# Crystals of space group Pn-3m, elastic constant C12, density and maximum zone-centre phonon frequency without LO shift

Below are 6 crystals of space group Pn-3m with their elastic constant C12, density and maximum zone-centre phonon frequency without LO shift. All values were calculated in GPAW 26.7.0 at the PBEsol level.

```
crystal	C12 (GPa)	density (g/cm³)	max. phonon at Γ, no LO shift (cm⁻¹)
Na2O	32	1.64	431
Ag2Se	44	5.59	275
Ag2S	54	5.43	380
Au2S	78	9.64	408
Ag2O	87	7.37	562
Cu2O	126	6.20	659
```

Cu2O has the highest elastic constant C12, at 126 GPa. Na2O has the lowest, at 32 GPa. The elastic constant C12 broadly follows the density: a higher density usually comes with a higher elastic constant C12. Compare Au2S with Cu2O: Au2S has the higher density (9.64 g/cm³ against 6.20 g/cm³) but the lower elastic constant C12 (78 GPa against 126 GPa). The elastic constant C12 goes down steadily as one element is swapped for the next down its group (Ag2O 87 GPa, Ag2S 54 GPa, Ag2Se 44 GPa).